The table lists the band gaps of 8 crystals of space group C2/c, as calculated with PBEsol in FLEUR. The calculations were done on structures that had previously been relaxed with PBE. Unlike the other columns, the mean atomic mass follows directly from the formula.

```
crystal   band gap (eV)  mean atomic mass (u)
LiTaO3              4.1                    47
Li2ZrO3             3.8                    26
Ca3Al2N4            2.5                    26
Sc3InN4             1.1                    38
YScGaN3             0.9                    41
Co2Ir               0.0                   103
ZrTaAlC3            0.0                    56
ZrTa2C3             0.0                    82
```

Mean atomic mass and band gap tend to run in opposite directions: where the mean atomic mass is higher, the band gap is mostly smaller. An exception is found for LiTaO3 and Ca3Al2N4: the mean atomic mass of LiTaO3 is higher (47 u against 26 u), yet its band gap is larger (4.1 eV against 2.5 eV).